## Bulk modulus, minimum optical phonon frequency, elastic constant C44 and mean nearest-neighbour distance of crystals that contain phosphorus

Below you will find 10 crystals that contain phosphorus, each with its bulk modulus, minimum optical phonon frequency, elastic constant C44 and mean nearest-neighbour distance as calculated in tblite with GFN1-xTB.

| crystal | structure | bulk modulus (GPa) | min. optical phonon at Γ (cm⁻¹) | C44 (GPa) | mean nearest-neighbour distance (Å) |
|---|---|---|---|---|---|
| B4P3N | R3m | 192.30 | 162.1 | 132.7 | 1.83 |
| AlB3P2N2 | R3m | 173.22 | 143.6 | 98.5 | 1.82 |
| In4AsP3 | R-3m | 97.26 | 88.4 | 93.0 | 2.69 |
| Al2AsP | P2_13 | 66.84 | 73.7 | 34.9 | 2.37 |
| Al5P4N | R3m | 71.97 | 63.5 | 30.8 | 2.28 |
| AlIn4P5 | I-4m2 | 69.26 | 47.4 | 34.3 | 2.52 |
| Al6GaP7 | R3m | 68.32 | 47.1 | 33.6 | 2.40 |
| Al7AsP6 | R3m | 68.81 | 43.6 | 31.9 | 2.40 |
| Ga2In3P5 | R3m | 70.19 | 37.1 | 27.0 | 2.49 |
| In3AsP2 | P-4m2 | 62.52 | 29.9 | 24.3 | 2.59 |

There is a tendency for a higher minimum optical phonon frequency to go with a higher elastic constant C44. It is a tendency, not a strict rule. Compare Al5P4N with Al6GaP7: the minimum optical phonon frequency is 63.5 cm⁻¹ for Al5P4N and 47.1 cm⁻¹ for Al6GaP7, so Al5P4N has the higher minimum optical phonon frequency. Even so, its elastic constant C44 of 30.8 GPa is lower than the 33.6 GPa of Al6GaP7. The elastic constant C44 is highest for B4P3N (132.7 GPa) and lowest for In3AsP2 (24.3 GPa). If you separate out the 3 crystals that contain nitrogen, their mean elastic constant C44 is 87.3 GPa, compared with 39.9 GPa for the rest.